# Crystals of space group P3m1 that contain selenium: calculated minimum optical phonon frequency, minimum direct gap, maximum zone-centre phonon frequency without LO shift and volume per atom

In this example we consider 7 crystals of space group P3m1 that contain selenium. For each of them the minimum optical phonon frequency, minimum direct gap, maximum zone-centre phonon frequency without LO shift and volume per atom were calculated at the PBE level using the unnamed code, and the results are collected in the following table.

| crystal | min. optical phonon at Γ (cm⁻¹) | minimum direct gap (eV) | max. phonon at Γ, no LO shift (cm⁻¹) | volume per atom (Å³) |
|---|---|---|---|---|
| Pb6TeSe5 | 18.71 | 0.91 | 141.84 | 37.911 |
| MgPbSe2 | 25.06 | 1.72 | 254.11 | 33.009 |
| Mg2Cd2TeSe3 | 29.40 | 0.93 | 297.35 | 30.061 |
| Ca3SiSe | 70.73 | 0.83 | 320.96 | 29.042 |
| ZnCd5SeS5 | 25.68 | 0.72 | 284.39 | 25.632 |
| Mg2Zn4Se5S | 29.75 | 1.48 | 323.00 | 24.067 |
| Zn4SeS3 | 48.64 | 1.48 | 320.55 | 20.991 |

Among these crystals, the minimum optical phonon frequency is highest for Ca3SiSe and lowest for Pb6TeSe5, with values of 70.73 cm⁻¹ and 18.71 cm⁻¹ respectively. There is a general tendency for the minimum optical phonon frequency to be higher where the maximum zone-centre phonon frequency without LO shift is higher. The tendency does not hold for every pair. Compare Mg2Zn4Se5S and Ca3SiSe: Mg2Zn4Se5S has the higher maximum zone-centre phonon frequency without LO shift (323.00 cm⁻¹ against 320.96 cm⁻¹), while its minimum optical phonon frequency is lower (29.75 cm⁻¹ against 70.73 cm⁻¹). Although Ca3SiSe and Mg2Zn4Se5S have almost equal maximum zone-centre phonon frequency without LO shift, 320.96 cm⁻¹ and 323.00 cm⁻¹, their values of minimum optical phonon frequency are clearly different, 70.73 cm⁻¹ and 29.75 cm⁻¹.